# Results for crystals that contain thallium: bulk modulus and transverse speed of sound

This table collects calculated bulk modulus and transverse speed of sound for 14 crystals that contain thallium, obtained with PBEsol in SIESTA.

| crystal | structure | bulk modulus (GPa) | transverse speed of sound (km/s) |
|---|---|---|---|
| CsTlI3 | cubic perovskite | 21 | 1.2 |
| Tl2SnF6 | Fm-3m | 27 | 1.0 |
| TlBr | CsCl type | 29 | 1.3 |
| NaTl3 | Cu3Au type | 30 | 1.0 |
| Li2TlPb | Heusler | 34 | 1.3 |
| NaTlGeF6 | F-43m | 35 | 1.8 |
| TlPb | R-3m | 38 | 0.8 |
| TlAgGeF6 | F-43m | 42 | 1.1 |
| LaTl3 | Cu3Au type | 50 | 1.4 |
| YTl3 | Cu3Au type | 57 | 1.3 |
| AlTlAsP | R3m | 62 | 2.4 |
| GaTlCu2S4 | I-42m | 74 | 2.2 |
| Lu3TlC | Pm-3m | 94 | 2.6 |
| Sc3TlC | Pm-3m | 103 | 3.7 |

The highest bulk modulus in the table belongs to Sc3TlC (103 GPa), the lowest to CsTlI3 (21 GPa). Most crystals with a higher bulk modulus also show a higher transverse speed of sound, although the pattern is not strict. Against this tendency, TlPb combines a higher bulk modulus than CsTlI3 (38 GPa against 21 GPa) with a transverse speed of sound that is lower (0.8 km/s against 1.2 km/s).